We calculated the mean nearest-neighbour distance and density of 15 crystals that contain carbon with PET-MAD-S 1.6, using UPET. The results are collected in the table. The mean atomic mass needed no calculation beyond the formula.

```
crystal,mean nearest-neighbour distance (Å),mean atomic mass (u),density (g/cm³)
Ta3NbC4 (C2/m),2.22,85.47,12.7
TiNb3CN3 (R3m),2.16,47.58,7.4
Si8GeC7 (Pm),1.86,23.84,3.3
ZrTa2C3 (Immm),2.24,81.53,11.6
Cr4Mo4CN7 (P3m1),2.08,43.87,8.0
Ti4CN2 (I-4m2),2.08,33.07,5.0
Ti2Nb2C3N (I4/mmm),2.18,41.45,6.5
Cd3Si3B2C2 (P-6m2),2.13,46.71,5.4
TaSi5C6 (P3m1),1.90,32.79,5.0
Ti3Ta3Al2C4 (P-3m1),2.26,65.70,8.4
Ta3Mo2C5 (Immm),2.20,79.48,12.2
Zr5Al2C3 (R-3m),2.44,54.61,5.5
CaCdC2O6 (R-3),1.49,27.25,3.8
VC (WC type),2.10,31.48,5.8
TiWSiC (R3m),2.24,67.95,8.8
```

At the top of the range for mean nearest-neighbour distance was Zr5Al2C3 with 2.44 Å. At the bottom was CaCdC2O6 with 1.49 Å. Crystals with a higher mean atomic mass mostly had a larger mean nearest-neighbour distance as well, though not in every case. An exception to this was found in Ta3NbC4 compared with Zr5Al2C3: 85.47 u against 54.61 u for the mean atomic mass, which is higher for Ta3NbC4, but 2.22 Å against 2.44 Å for the mean nearest-neighbour distance, which is smaller for Ta3NbC4.